We ran LDA calculations in CP2K on 18 crystals that contain cadmium, and what you see in the table are the resulting band gap, effective electron mass and effective hole mass. The structures weren't relaxed again. They had been relaxed with PBE before. You get the mean atomic mass straight from the formula, so it isn't a calculated result. One thing to keep in mind: LDA band gaps usually fall short of measured values.

\begin{tabular}{lrrrrr}
\hline
crystal & structure & mean atomic mass (u) & band gap (eV) & electron mass (mₑ) & hole mass (mₑ) \\
\hline
Cd4B3SbO10 & Cm & 42 & 1.63 & 0.86 & 2.401 \\
ScInCdO4 & R3m & 48 & 1.07 & 0.22 & 2.141 \\
Mg3CdGe4O8 & Pm & 38 & 1.25 & 0.68 & 1.795 \\
Ca2ZnCdO4 & Pm & 40 & 1.36 & 0.32 & 1.322 \\
LaTlCdMoO6 & F-43m & 65 & 1.91 & 1.13 & 1.216 \\
LaYCdO4 & I4mm & 58 & 0.63 & 0.62 & 1.141 \\
Mg3Zn2CdO6 & P3m1 & 34 & 0.70 & 0.24 & 0.983 \\
Ca2Zn2CdO5 & R3m & 40 & 0.86 & 0.25 & 0.904 \\
Mg2ZnCdO4 & Pm & 36 & 1.01 & 0.22 & 0.709 \\
MgZn3CdO5 & R3m & 41 & 0.39 & 0.12 & 0.463 \\
MgZnCdO3 & Cm & 42 & 0.61 & 0.15 & 0.452 \\
MgZn2CdO4 & Cm & 41 & 0.67 & 0.14 & 0.445 \\
MgZn2CdO4 & Pm & 41 & 0.57 & 0.14 & 0.419 \\
CdS & P6\_3mc & 72 & 0.73 & 0.08 & 0.226 \\
Zn2Cd4Se3S3 & P3m1 & 76 & 0.32 & 0.06 & 0.189 \\
Cd2SeS & P3m1 & 84 & 0.34 & 0.05 & 0.177 \\
MgCd4Te5 & Imm2 & 111 & 0.70 & 0.06 & 0.159 \\
ZnCd5Se6 & R3 & 92 & 0.32 & 0.03 & 0.109 \\
\hline
\end{tabular}

For the band gap, the 3 crystals that contain selenium give a mean of 0.33 eV, and all the others a mean of 0.94 eV. So effective electron mass and band gap tend to rise together, and a larger effective electron mass generally means a larger band gap. Not every crystal fits, though. LaYCdO4 has an effective electron mass of 0.62 mₑ against 0.22 mₑ for ScInCdO4, but its band gap, at 0.63 eV, is smaller than the 1.07 eV of ScInCdO4. Likewise for MgZnCdO3 and CdS: MgZnCdO3 comes with the larger effective electron mass (0.15 mₑ versus 0.08 mₑ), and still the band gap of MgZnCdO3 is smaller than that of CdS, 0.61 eV as opposed to 0.73 eV.